For 12 elemental crystals, the table gives the density and volume per atom as calculated with LAK in VASP 6.6.1.

```
crystal  structure  density (g/cm³)  volume per atom (Å³)
Sr             bcc            2.583                 56.34
Te           Pm-3m            6.237                 33.97
Ge        P6_3/mmc            4.970                 24.26
Nb             bcc            8.120                 19.00
Si            Ia-3            2.498                 18.67
Ga             fcc            6.254                 18.51
S            Pm-3m            3.019                 17.63
Al           P-62m            2.772                 16.17
Zn             fcc            7.088                 15.32
Ru            Fmm2           11.793                 14.23
C          diamond            3.483                  5.73
C             Ia-3            3.526                  5.66
```

No evident pattern links the density to the volume per atom among these crystals. Dividing the mean atomic mass (in u) by the volume per atom (in Å³) and multiplying by 1.6605 yields the density in g/cm³. The volume per atom of Sr, 56.34 Å³, is the largest in the table, and that of C (Ia-3), 5.66 Å³, is the smallest.